Calculated band gap and volume per atom of crystals of space group P1

Using the unnamed code at the PBEsol level, the band gap and volume per atom were computed for 18 crystals of space group P1, and the table below reports them.

| crystal | band gap (eV) | volume per atom (Å³) |
|---|---|---|
| MgZnBe5CdTe8 | 1.68 | 25.4 |
| Ga7ReAs8 | 0.00 | 22.6 |
| AlGaInBAs4 | 0.09 | 21.6 |
| AlGa3P4 | 1.43 | 20.2 |
| Zr5Au7Sn4 | 0.00 | 19.7 |
| Ga3Au10Sn3 | 0.00 | 19.1 |
| Zr2Hf3Ti5Ta3Mo3 | 0.00 | 17.9 |
| Hf8Si13 | 0.00 | 17.8 |
| TiAl3 | 0.00 | 15.9 |
| Zn2Be7CdSe5O5 | 1.47 | 13.6 |
| Al2O3 | 3.96 | 13.5 |
| Ta2N | 0.00 | 13.2 |
| Y2Hf3O9 | 4.20 | 12.1 |
| Al3InN4 | 2.32 | 11.6 |
| ScAl3N4 | 3.39 | 11.2 |
| AlN | 4.00 | 10.5 |
| Hf3Al3W2Mo2N10 | 0.00 | 10.0 |
| SiC3 | 0.00 | 8.2 |

Within this set of crystals, the band gap does not depend on the volume per atom in any evident manner. Averaged over the 4 crystals that contain gallium, the volume per atom is 20.9 Å³. For the rest of the table the mean is 14.3 Å³.